### Table: defect formation energy, outward shift of the neighbours and maximum shift of a host atom of point defects in crystals that contain manganese

Below are defect formation energy, outward shift of the neighbours and maximum shift of a host atom of 20 point defects in crystals that contain manganese. All values come from PBEsol calculations run in Quantum ESPRESSO.

| crystal | crystal structure | defect | defect formation energy (eV) | mean outward shift of neighbours (Å) | max. shift of a host atom (Å) |
|---|---|---|---|---|---|
| Mn3O4 | I4_1/amd | Mn vacancy (site 2 of 2), cell of 27 atoms | −1.72 | 0.19 | 0.42 |
| Rb2MnTe2 | Ibam | Mn vacancy, cell of 29 atoms | 0.80 | 0.23 | 0.41 |
| V2MnO6 | C2/m | O vacancy (site 3 of 3), cell of 26 atoms | 4.14 | −0.02 | 0.20 |
| MnCdS2 | R3m | Cd vacancy, cell of 27 atoms | 2.02 | −0.11 | 0.20 |
| Na2Mn2SbAs | P4mm | Mn vacancy, cell of 23 atoms | 0.95 | −0.03 | 0.16 |
| LaMnSi | P4/nmm | La vacancy, cell of 23 atoms | 3.06 | −0.04 | 0.14 |
| BaSrMn2O6 | P6_3/mmc | Ba vacancy, cell of 39 atoms | 7.76 | 0.01 | 0.12 |
| Mn6GaInC2 | Fm-3m | Ga vacancy, cell of 39 atoms | 3.14 | 0.12 | 0.12 |
| MnPtSb | half-Heusler | Pt-on-Sb antisite, cell of 24 atoms | 1.71 | 0.05 | 0.11 |
| NaMnCl3 | R-3 | Na vacancy, cell of 29 atoms | 3.05 | 0.08 | 0.10 |
| Ti2MnCo | Heusler | Ti vacancy, cell of 31 atoms | 4.06 | 0.02 | 0.09 |
| Y2Mn2O7 | Fd-3m | O vacancy (next to 4 Y), cell of 43 atoms | 6.32 | 0.02 | 0.08 |
| CaMn2Te3 | P-3m1 | Ca vacancy, cell of 23 atoms | 2.61 | 0.03 | 0.07 |
| Mn3Te2Se | P-3m1 | Mn vacancy (next to 3 Se and 3 Te), cell of 23 atoms | −0.95 | 0.03 | 0.07 |
| MnB2 | P6/mmm | B vacancy, cell of 23 atoms | 0.68 | −0.05 | 0.05 |
| MnAu | CsCl type | Mn-on-Au antisite, cell of 32 atoms | 1.28 | −0.01 | 0.05 |
| SrMn2P2 | P-3m1 | P vacancy, cell of 29 atoms | 4.18 | −0.05 | 0.05 |
| Mn2Co21B6 | Fm-3m | Mn-on-Co antisite (14-fold site), cell of 29 atoms | 0.02 | 0.04 | 0.04 |
| MnCoNi6 | P4/mmm | Co vacancy, cell of 31 atoms | 1.46 | −0.01 | 0.02 |
| MnFeNi6 | Fm-3m | Fe-on-Mn antisite, cell of 32 atoms | 0.01 | −0.01 | 0.01 |

- This table shows no consistent relation between the maximum shift of a host atom and the outward shift of the neighbours.
- Mean maximum shift of a host atom: 0.20 Å for the 4 crystals that contain oxygen, 0.11 Å for the rest.
- The Mn vacancy in Mn3O4 has the largest maximum shift of a host atom (0.42 Å), the Fe-on-Mn antisite in MnFeNi6 the smallest (0.01 Å).

All defects are taken as neutral. Energies refer to exchange of atoms with the pure elements.